**Crystals that contain gallium: density, elastic constant C33, shear modulus and mean nearest-neighbour distance**

For 12 crystals that contain gallium, the table gives the density, elastic constant C33, shear modulus and mean nearest-neighbour distance. The calculations used r2SCAN as implemented in the unnamed code.

| crystal | structure | density (g/cm³) | C33 (GPa) | shear modulus (GPa) | mean nearest-neighbour distance (Å) |
|---|---|---|---|---|---|
| Ga2Au | CdI2 type | 10.39 | 164 | 20.04 | 2.68 |
| GaPd5P | P4/mmm | 10.17 | 276 | 68.26 | 2.51 |
| ScGaIn2O6 | R3 | 6.30 | 256 | 80.43 | 2.02 |
| Sc2Ga4FeGe2 | I4/mmm | 6.17 | 179 | 49.02 | 2.56 |
| GaAlAs2 | P4/mmm | 5.51 | 148 | 26.72 | 2.65 |
| Ga2SbAs | P-4m2 | 5.42 | 100 | 39.74 | 2.53 |
| AlGa3Sb4 | P-4m2 | 5.18 | 86 | 34.19 | 2.66 |
| Ga2AsP | P3m1 | 4.75 | 169 | 52.47 | 2.39 |
| Sc2AlGaO6 | R3 | 4.60 | 268 | 94.31 | 1.93 |
| AlGa5SbP5 | P3m1 | 4.17 | 184 | 50.05 | 2.39 |
| Al2GaAs2P | P3m1 | 3.83 | 161 | 48.13 | 2.41 |
| AlGaPN | P3m1 | 3.80 | 278 | 58.02 | 2.03 |

In general, a higher shear modulus goes with a smaller mean nearest-neighbour distance, with some exceptions. GaPd5P and AlGa5SbP5 go against this tendency. The shear modulus of GaPd5P is higher (68.26 GPa against 50.05 GPa), yet its mean nearest-neighbour distance is larger (2.51 Å against 2.39 Å).